**Oxygen-doped crystals that contain nitrogen compared by distance to the site's neighbours and density of states near the Fermi level**

For 13 oxygen-doped crystals that contain nitrogen, the following table gives the distance to the site's neighbours and density of states near the Fermi level. All values were calculated with r2SCAN, using VASP.

\begin{tabular}{lrrrr}
\hline
crystal & crystal structure & defect & mean distance to neighbours (Å) & DOS within 0.4 eV of the Fermi level (states/eV per atom) \\
\hline
In3As2N & P3m1 & O-doped, cell of 24 atoms & 2.5369 & 0.10 \\
YIn3N4 & Pm-3m & O-doped, cell of 32 atoms & 2.4225 & 0.05 \\
ZrN & rock salt & O-doped, cell of 32 atoms & 2.3901 & 0.31 \\
Hf3CN2 & C2/c & O-doped, cell of 36 atoms & 2.3542 & 0.22 \\
Zr2Hf3N5 & R-3m & O-doped, cell of 30 atoms & 2.3504 & 0.31 \\
Zr3HfN4 & P-6m2 & O-doped, cell of 32 atoms & 2.3221 & 0.26 \\
Hf2Ti2CN3 & P4/mmm & O-doped, cell of 32 atoms & 2.3216 & 0.36 \\
W3MoN4 & P-6m2 & O-doped, cell of 24 atoms & 2.3165 & 0.45 \\
TiTaCN & R3m & O-doped, cell of 28 atoms & 2.3074 & 0.36 \\
TaWN2 & P-6m2 & O-doped, cell of 36 atoms & 2.2972 & 0.37 \\
ScN & rock salt & O-doped, cell of 32 atoms & 2.2890 & 0.07 \\
CrMo3CN3 & P3m1 & O-doped, cell of 32 atoms & 2.2340 & 0.46 \\
Ti2N & P4\_2/mnm & O-doped, cell of 24 atoms & 2.0893 & 0.47 \\
\hline
\end{tabular}

There is a tendency for density of states near the Fermi level and distance to the site's neighbours to run in opposite directions: a higher density of states near the Fermi level generally comes with a smaller distance to the site's neighbours. The tendency has exceptions. One is O-doped ZrN, which has a higher density of states near the Fermi level than O-doped ScN (0.31 states/eV per atom against 0.07 states/eV per atom) but a distance to the site's neighbours of 2.3901 Å, larger than the 2.2890 Å of O-doped ScN. Dividing the table into the 3 crystals that contain titanium and those that do not gives mean density of states near the Fermi level values of 0.40 states/eV per atom and 0.26 states/eV per atom respectively. The highest density of states near the Fermi level in the table belongs to O-doped Ti2N, at 0.47 states/eV per atom, and the lowest to O-doped YIn3N4, at 0.05 states/eV per atom.